## Table of bulk modulus and elastic constant C11 for crystals that contain cadmium

The following bulk modulus and elastic constant C11 of 18 crystals that contain cadmium were calculated with LAMMPS at the Stillinger-Weber level.

```
crystal             bulk modulus (GPa)  C11 (GPa)
CdHgTeSe (P3m1)                   46.9         74
Cd2HgTe2Se (P3m1)                 45.9         75
Cd4HgTe3Se2 (R3m)                 46.4         78
Cd3HgTeSe3 (P3m1)                 49.1         81
Cd3HgSe4 (P-43m)                  53.0         83
Zn3CdTe4 (P3m1)                   50.1         84
CdSe (zinc blende)                53.5         88
Zn6CdTe5Se2 (R3m)                 59.7         93
CdSe (wurtzite)                   53.5         97
ZnCd7Se8 (P3m1)                   55.1        101
CdHg4S5 (I-4m2)                   67.0        106
CdHg4S5 (R3m)                     67.0        107
CdS (zinc blende)                 61.0        108
Zn3Cd5Se7S (R3m)                  59.5        112
Cd7Se2S5 (I-4m2)                  58.8        112
ZnCdSe2 (R3m)                     60.2        113
Zn5Cd2Se7 (R3m)                   62.4        113
Zn2Cd2TeSe2S (R3m)                67.2        118
```

Among these crystals, the highest bulk modulus belongs to Zn2Cd2TeSe2S and the lowest bulk modulus to Cd2HgTe2Se. Crystals with a higher elastic constant C11 mostly have a higher bulk modulus as well, though not without exception. The tendency does not hold for Zn3Cd5Se7S and CdHg4S5 (I-4m2). With a higher elastic constant C11 (112 GPa against 106 GPa), Zn3Cd5Se7S still has a lower bulk modulus (59.5 GPa against 67.0 GPa). Another counterexample comes from ZnCdSe2, whose elastic constant C11 (113 GPa) is higher than that of CdHg4S5 (R3m) (107 GPa). Its bulk modulus, however, is lower, at 60.2 GPa versus 67.0 GPa for CdHg4S5 (R3m). Averaged over the 6 crystals that contain sulfur, the bulk modulus is 63.4 GPa, compared with 53.0 GPa for the rest.